## Band gaps of crystals that contain sulfur, calculated values

For this sheet I ran WC calculations in GPAW on 16 crystals that contain sulfur. The table gives the resulting band gaps. Before these calculations, I relaxed the crystal structures with r2SCAN. I obtained the mean atomic mass from the formula of each crystal, not from the calculations.

| crystal | structure | band gap (eV) | mean atomic mass (u) |
|---|---|---|---|
| CdPb2S3 | Immm | 0.51 | 103.83 |
| Mg2GaAgSe2S2 | Pmn2_1 | 1.74 | 56.03 |
| Ba2TiSnS6 | P4mm | 0.00 | 63.36 |
| Mg3Zn3Se4S2 | P-4m2 | 1.83 | 54.09 |
| GeBi2Te2S2 | Imm2 | 0.00 | 115.70 |
| ZrSnS4 | Cmmm | 0.00 | 56.36 |
| Ni2SeS | R3m | 0.00 | 57.10 |
| PdSnTe2S2 | P2/m | 0.00 | 90.74 |
| Sn4Te2SeS | C2/m | 0.00 | 105.13 |
| Zn6Te4SeS | C222 | 0.94 | 84.48 |
| MgS | P6_3mc | 3.30 | 28.18 |
| Cd2TeS | P3m1 | 0.00 | 96.12 |
| Ge3SnS8 | C2 | 2.16 | 49.42 |
| AgGaS2 | I-42d | 0.96 | 60.43 |
| PbSO3 | P2_1/m | 3.12 | 57.45 |
| InTlS2 | I4/mcm | 0.73 | 95.83 |

The band gap and the mean atomic mass tend to move in opposite directions: where the band gap is larger, the mean atomic mass is mostly lower. I note an exception in Zn6Te4SeS and ZrSnS4: Zn6Te4SeS has the larger band gap (0.94 eV, against 0.00 eV for ZrSnS4), while its mean atomic mass of 84.48 u is higher than the 56.36 u of ZrSnS4. The mean band gap is 2.29 eV among the 3 crystals that contain magnesium and 0.65 eV among the others. I keep in mind that WC usually gives band gaps smaller than those measured.